# On the band gap, density and formation energy of crystals of space group I2_12_12_1

The following table lists 13 crystals of space group I2_12_12_1 together with their band gap, density and formation energy, values that were obtained from PBEsol calculations carried out in the unnamed code. Whereas the other quantities were calculated, the mean atomic mass is obtained directly from the formula of each crystal.

```
crystal,band gap (eV),density (g/cm³),formation energy (eV/atom),mean atomic mass (u)
CdGeAsP,0.252,5.14,-0.0720,72.7
ZnSiSbAs,0.315,5.00,-0.0255,72.5
GaAuTeSe,0.000,7.33,-0.2182,118.3
Zn2HgSe3,0.000,7.22,-0.3809,94.7
Zn2CdSe3,0.254,6.15,-0.4994,80.0
CdSiAsP,1.117,4.60,-0.1502,61.6
ZnHg2Te3,0.000,8.20,-0.1359,141.6
SiGe2SnC4,1.371,5.71,0.3408,42.5
GaAgTeSe,0.231,5.91,-0.3047,96.0
MgSiSbAs,0.556,3.92,-0.1327,62.3
ZnSnSbP,0.000,5.30,-0.0535,84.2
Zn2HgTe3,0.000,7.37,-0.2003,119.0
ZnSiAsP,1.016,4.15,-0.2389,49.8
```

The mean atomic mass and the band gap tend to run in opposite directions here: a higher mean atomic mass usually goes together with a smaller band gap. GaAgTeSe runs against this tendency: its mean atomic mass of 96.0 u is higher than that of ZnSnSbP (84.2 u), yet its band gap, 0.231 eV, is larger than the 0.000 eV found for ZnSnSbP. The 5 crystals that contain silicon have a mean band gap of 0.875 eV, while the remaining ones have a mean of 0.092 eV.